This table collects calculated minimum direct gaps for 8 crystals of three elements, obtained with AM05 in SIESTA. The geometries used here come from an earlier relaxation with PBEsol. The mean atomic mass follows from the chemical formula alone.

| crystal | structure | minimum direct gap (eV) | mean atomic mass (u) |
|---|---|---|---|
| ZrHfO4 | Cmmm | 3.540 | 56 |
| Rb2Pd3Se4 | Fddd | 1.021 | 90 |
| ZrHf3O8 | P-4m2 | 4.265 | 63 |
| VTlO3 | Pbcm | 2.813 | 61 |
| TaNO | P2_1/c | 2.052 | 70 |
| Pb2TeSe | R-3m | 0.546 | 155 |
| YTaO4 | P-4m2 | 2.743 | 56 |
| ZnSiN2 | Pna2_1 | 3.842 | 30 |

A higher mean atomic mass mostly goes with a smaller minimum direct gap in this table. An exception appears when ZrHf3O8 is compared with YTaO4. With a mean atomic mass of 63 u against 56 u, ZrHf3O8 has the higher mean atomic mass, while its minimum direct gap (4.265 eV) is larger than that of YTaO4 (2.743 eV). The 5 crystals that contain oxygen have a mean minimum direct gap of 3.083 eV. The others have a mean minimum direct gap of 1.803 eV.